### Lattice parameter c, band gap and lattice parameter b of crystals of space group Pmm2 that contain iodine

This table covers lattice parameter c, band gap and lattice parameter b for 6 crystals of space group Pmm2 that contain iodine. The numbers come from calculations. They were run in GPAW with r2SCAN.

```
crystal  c (Å)  band gap (eV)  b (Å)
MgZnPI   6.272            1.8   4.32
SrCaAsI  7.338            1.1   4.98
BaPbPI   8.515            0.2   5.23
MgNiPI   6.067            0.0   4.29
MgCoPI   6.280            0.0   4.29
MgCuPI   6.484            0.0   4.31
```

MgZnPI and MgNiPI have nearly the same lattice parameter b: 4.32 Å and 4.29 Å. Their band gap differs clearly: 1.8 eV and 0.0 eV. A larger lattice parameter b mostly goes with a larger band gap. The link is not strict. BaPbPI and MgZnPI break this trend. BaPbPI has the larger lattice parameter b of the two, 5.23 Å against 4.32 Å. Yet its band gap is smaller: 0.2 eV against 1.8 eV.